We calculated the gap between filled and empty levels and defect formation energy of 14 point defects in crystals that contain oxygen with PBEsol in VASP, and the table summarizes the results.

| crystal | crystal structure | defect | gap between filled and empty levels (eV) | defect formation energy (eV) |
|---|---|---|---|---|
| ZrTiMn2O6 | R3 | Zr vacancy, cell of 39 atoms | 0.00 | 6.513 |
| Ag5IO6 | R-3c | I-on-Ag antisite (6-fold site), cell of 24 atoms | 0.21 | 0.382 |
| MgMoH2O5 | P-1 | O vacancy (site 3 of 5), cell of 35 atoms | 1.07 | 5.341 |
| Y2TaNbO8 | C2 | Nb vacancy, cell of 47 atoms | 0.26 | 17.022 |
| MgZnAl4O8 | F-43m | Li interstitial, cell of 29 atoms | 0.00 | 3.215 |
| RbKSn2O3 | R-3m | K-on-Rb antisite, +1% biaxial strain in the (0001) plane, cell of 28 atoms | 1.01 | -0.030 |
| TiSiN2O | Cc | O vacancy, cell of 39 atoms | 1.63 | 5.631 |
| GaAgO2 | R-3m | Ga-on-Ag antisite, cell of 28 atoms | 0.79 | -0.454 |
| InCuO2 | R-3m | In-on-Cu antisite, cell of 28 atoms | 0.17 | 0.029 |
| Si2CO6 | C2 | C vacancy, cell of 35 atoms | 0.83 | 10.005 |
| Si2GeO6 | C2 | Ge-on-Si antisite, cell of 36 atoms | 4.43 | 3.571 |
| TaAlPb2O6 | Pmm2 | O vacancy (site 2 of 5), cell of 39 atoms | 0.00 | 5.085 |
| SiPbO3 | cubic perovskite | Si-on-Pb antisite, cell of 40 atoms | 1.59 | 1.462 |
| Ba2LaTaO6 | R-3 | Li interstitial, cell of 31 atoms | 0.00 | 1.751 |

Looking at the defect formation energy column, the largest value is 17.022 eV for the Nb vacancy in Y2TaNbO8 and the smallest is -0.454 eV for the Ga-on-Ag antisite in GaAgO2. For this set of crystals, the gap between filled and empty levels does not follow the defect formation energy in any obvious way.